What we had here were 7 films with (010) faces that contain antimony, and for each of them we calculated the mean nearest-neighbour distance and band gap with PBEsol, using the unnamed code.

| crystal | crystal structure | film | mean nearest-neighbour distance (Å) | band gap (eV) |
|---|---|---|---|---|
| LaSbO4(010) | Pbcn | 19.4 Å | 2.04 | 2.76 |
| CdSbS2Br(010) | C2/m | 3.9 Å | 2.51 | 2.40 |
| Ga5SbAs4(010) | Cm | 4.1 Å | 2.42 | 1.37 |
| AlIn4Sb5(010) | Cm | 4.6 Å | 2.73 | 1.12 |
| Ge2BiSbTe5(010) | Cm | 6.1 Å | 2.76 | 0.67 |
| CuAuSb(010) | Pmm2 | 10.5 Å | 2.64 | 0.00 |
| Y2AlRe2Sb(010) | Amm2 | 4.2 Å | 2.67 | 0.00 |

Of all the crystals, Ge2BiSbTe5(010) had the largest mean nearest-neighbour distance, 2.76 Å, and LaSbO4(010) had the smallest mean nearest-neighbour distance, 2.04 Å. As a tendency rather than a strict rule, the crystals with the larger mean nearest-neighbour distances had the smaller band gaps. AlIn4Sb5(010) and CuAuSb(010) were among the cases that broke the trend. With 2.73 Å, AlIn4Sb5(010) had a mean nearest-neighbour distance that was larger than the 2.64 Å of CuAuSb(010), and still its band gap of 1.12 eV was larger than the 0.00 eV of CuAuSb(010).